Calculated band gap and effective electron mass of crystals that contain hydrogen

Using r2SCAN in Quantum ESPRESSO, we calculated the band gap and effective electron mass of 8 crystals that contain hydrogen, and the results are collected in the table below. The crystal structures had already been relaxed with PBEsol before these calculations were made. The figure for mean atomic mass is no product of the calculations: the formula fixes it.

```json
[
  {"crystal": "Ba2RuH6", "structure": "Fm-3m", "band gap (eV)": 2.161, "mean atomic mass (u)": 42, "electron mass (mₑ)": 1.1},
  {"crystal": "CsKHCl", "structure": "P4mm", "band gap (eV)": 3.363, "mean atomic mass (u)": 52, "electron mass (mₑ)": 0.9},
  {"crystal": "BeH2", "structure": "P3_121", "band gap (eV)": 5.748, "mean atomic mass (u)": 4, "electron mass (mₑ)": 0.6},
  {"crystal": "LiAuH2S2", "structure": "Pm", "band gap (eV)": 0.960, "mean atomic mass (u)": 45, "electron mass (mₑ)": 0.3},
  {"crystal": "Mg2RuH6", "structure": "Fm-3m", "band gap (eV)": 3.465, "mean atomic mass (u)": 17, "electron mass (mₑ)": 0.7},
  {"crystal": "Ca2RuH6", "structure": "Fm-3m", "band gap (eV)": 2.846, "mean atomic mass (u)": 21, "electron mass (mₑ)": 0.7},
  {"crystal": "Sr2RuH6", "structure": "Fm-3m", "band gap (eV)": 2.577, "mean atomic mass (u)": 31, "electron mass (mₑ)": 0.7},
  {"crystal": "RbScH8N4", "structure": "P4/n", "band gap (eV)": 3.594, "mean atomic mass (u)": 14, "electron mass (mₑ)": 0.5}
]
```

BeH2 has the largest band gap in the table, 5.748 eV, and LiAuH2S2 the smallest band gap, 0.960 eV. The band gap and the mean atomic mass pull in opposite directions for most of these crystals, a larger band gap generally coming with a lower mean atomic mass. The comparison of CsKHCl with Ba2RuH6 goes against the trend. With 3.363 eV to 2.161 eV, CsKHCl has the larger band gap, but with 52 u to 42 u, its mean atomic mass is the higher of the two.